**Lattice parameter c, density of states near the Fermi level and mean nearest-neighbour distance of crystals of space group Pmm2 that contain copper**

AM05 calculations in SIESTA 5.4.2 supply the lattice parameter c, density of states near the Fermi level and mean nearest-neighbour distance for the 10 crystals of space group Pmm2 that contain copper of this table.

```
crystal     c (Å)  DOS within 0.2 eV of the Fermi level (states/eV per atom)  mean nearest-neighbour distance (Å)
TiNbCu6    4.2992                                                        0.5                               2.5048
TiTaCu6    4.3186                                                        0.5                               2.5054
TiCu6Mo    4.2064                                                        0.4                               2.5010
Cu3Ag3Bi2  5.6875                                                        0.4                               2.7088
TiCu6W     4.2583                                                        0.4                               2.5053
In2Cu3Ag3  4.9136                                                        0.3                               2.7521
Al2Cu3Ag3  4.7691                                                        0.3                               2.6544
Cu3Ag3Sn2  4.9911                                                        0.3                               2.7612
GaCu6Sb    4.6025                                                        0.3                               2.5648
Cu6SiSn    4.4868                                                        0.2                               2.5247
```

Cu3Ag3Bi2 has the largest lattice parameter c in the table (5.6875 Å). The smallest belongs to TiCu6Mo (4.2064 Å). In most cases, a crystal with a larger lattice parameter c also has a larger mean nearest-neighbour distance. TiNbCu6 has a larger lattice parameter c than TiCu6W (4.2992 Å against 4.2583 Å). Its mean nearest-neighbour distance, at 2.5048 Å, is nevertheless smaller than the 2.5053 Å of TiCu6W. For the 4 crystals that contain silver, the mean lattice parameter c comes to 5.0903 Å. For the others it comes to 4.3620 Å.